The values in this table are formation energy, Drude plasma energy, product of resistivity and mean free path and density for 11 crystals of two elements, calculated in VASP at the PBE level.

| crystal | formation energy (eV/atom) | Drude plasma energy (eV) | resistivity × mean free path (×10⁻¹⁶ Ω m²) | density (g/cm³) |
|---|---|---|---|---|
| Sr3Ca (Cu3Au type) | 0.01 | 2.15 | 20.3 | 2.445 |
| Al3Ag (R-3m) | -0.03 | 9.37 | 7.4 | 4.669 |
| Ti3Ni (Cu3Au type) | -0.08 | 3.71 | 8.2 | 5.513 |
| TiRu3 (Immm) | -0.10 | 5.15 | 7.9 | 10.170 |
| TiCu (P4/nmm) | -0.14 | 4.26 | 11.0 | 6.402 |
| Ga3Ni2 (P-3m1) | -0.41 | 5.33 | 13.2 | 7.659 |
| TiSi (rock salt) | -0.44 | 2.29 | 36.1 | 3.821 |
| MoSi2 (I4/mmm) | -0.49 | 2.31 | 55.1 | 6.196 |
| Ga3Pt2 (P-3m1) | -0.59 | 4.94 | 18.1 | 11.696 |
| YAu (CsCl type) | -0.87 | 5.22 | 12.4 | 10.146 |
| HfC (rock salt) | -1.01 | 3.54 | 27.4 | 12.608 |

- In most cases, a crystal whose Drude plasma energy is higher has a product of resistivity and mean free path that is smaller.
- The trend does not hold everywhere. Ga3Ni2 has a higher Drude plasma energy than Ti3Ni (5.33 eV vs. 3.71 eV), and still its product of resistivity and mean free path (13.2 ×10⁻¹⁶ Ω m²) is larger than that of Ti3Ni (8.2 ×10⁻¹⁶ Ω m²).
- Likewise, MoSi2 has a higher Drude plasma energy than Sr3Ca (2.31 eV and 2.15 eV), while the product of resistivity and mean free path of MoSi2, 55.1 ×10⁻¹⁶ Ω m², is larger than the 20.3 ×10⁻¹⁶ Ω m² found for Sr3Ca.